# Minimum direct gap, electron affinity and ionisation energy for a set of films with (110) faces that contain silicon

I run HSE06@PBE calculations in GPAW 26.7.0 for 10 films with (110) faces that contain silicon, and the table shows the resulting minimum direct gap, electron affinity and ionisation energy. I relaxed the crystal structures beforehand with PBE, a different method from the one behind these values.

| crystal | crystal structure | film | minimum direct gap (eV) | electron affinity (eV) | ionisation energy (eV) |
|---|---|---|---|---|---|
| CdSiAs2(110) | I-42d | 8.5 Å | 1.48 | 4.03 | 5.48 |
| Si(110) | diamond | 7.7 Å, H-capped | 1.88 | 3.25 | 5.14 |
| SiGe(110) | zinc blende | 5.9 Å, H-capped | 2.17 | 2.92 | 5.10 |
| SiGe2Sn(110) | I-42d | 4.2 Å, H-capped | 2.61 | 2.92 | 5.35 |
| LiSi2N3(110) | Cmc2_1 | 13.8 Å | 5.28 | 1.41 | 6.44 |
| Si2N2O(110) | Cmc2_1 | 18.9 Å | 5.39 | 2.50 | 7.71 |
| Y2Si2SO6(110) | – | 11 Å, S at the surface | 5.66 | 2.07 | 7.49 |
| Y2Si2O7(110) | C2/m | 16.3 Å | 5.89 | 1.74 | 7.64 |
| Lu2Si2O7(110) | C2/m | 15.9 Å | 5.90 | 2.14 | 8.04 |
| K2SiF6(110) | Fm-3m | 11.7 Å | 8.86 | 1.27 | 10.13 |

On the whole, the minimum direct gap falls as the electron affinity rises: where the electron affinity is larger, the minimum direct gap tends to be smaller. Compare Lu2Si2O7(110) with LiSi2N3(110). The electron affinity is 2.14 eV for Lu2Si2O7(110) and 1.41 eV for LiSi2N3(110). The minimum direct gap is 5.90 eV and 5.28 eV. So Lu2Si2O7(110) has the larger electron affinity and yet the larger minimum direct gap. The electron affinity is largest for CdSiAs2(110), at 4.03 eV, and smallest for K2SiF6(110), at 1.27 eV.